**The formation energy, bulk modulus and minimum optical phonon frequency of crystals of three elements**

The table lists the formation energy, bulk modulus and minimum optical phonon frequency of 10 crystals of three elements. The values were calculated with PBE in VASP.

```
crystal          structure  formation energy (eV/atom)  bulk modulus (GPa)  min. optical phonon at Γ (cm⁻¹)
KPbCl3    cubic perovskite                     -1.4497               22.17                              -61
Pb5SeS4               Immm                     -0.5452               51.53                               12
RbAlO2              Pna2_1                     -2.5444               62.36                               36
HfZnP2                 R3m                     -0.4097               62.78                               46
ScSi4Sn3             Pm-3m                      0.2261               66.70                              -71
YSc3N                Pm-3m                     -0.5217               76.23                              161
ZnGeN2                 R3m                     -0.0073              144.58                              121
Sc3In2N5              Immm                     -0.9895              182.83                              105
Sc3HfN4              Pm-3m                     -1.9482              221.12                              192
TiRu2Mo             P4/mmm                     -0.2682              245.23                              127
```

- The minimum optical phonon frequency of Sc3HfN4 is 192 cm⁻¹. This is the highest value in the table. The minimum optical phonon frequency of ScSi4Sn3 is the lowest, at -71 cm⁻¹.
- Crystals with a higher bulk modulus mostly have a higher minimum optical phonon frequency as well.
- Compare ScSi4Sn3 and Pb5SeS4. The bulk modulus is 66.70 GPa for ScSi4Sn3 and 51.53 GPa for Pb5SeS4. The minimum optical phonon frequency is -71 cm⁻¹ for ScSi4Sn3 and 12 cm⁻¹ for Pb5SeS4. So ScSi4Sn3 has the higher bulk modulus but the lower minimum optical phonon frequency.
- The 4 crystals that contain nitrogen have a mean minimum optical phonon frequency of 145 cm⁻¹. The others have a mean of 15 cm⁻¹.

The phonon frequencies are given in the table. Any negative entry is an imaginary frequency. Such a frequency indicates that the structure is not stable in this form.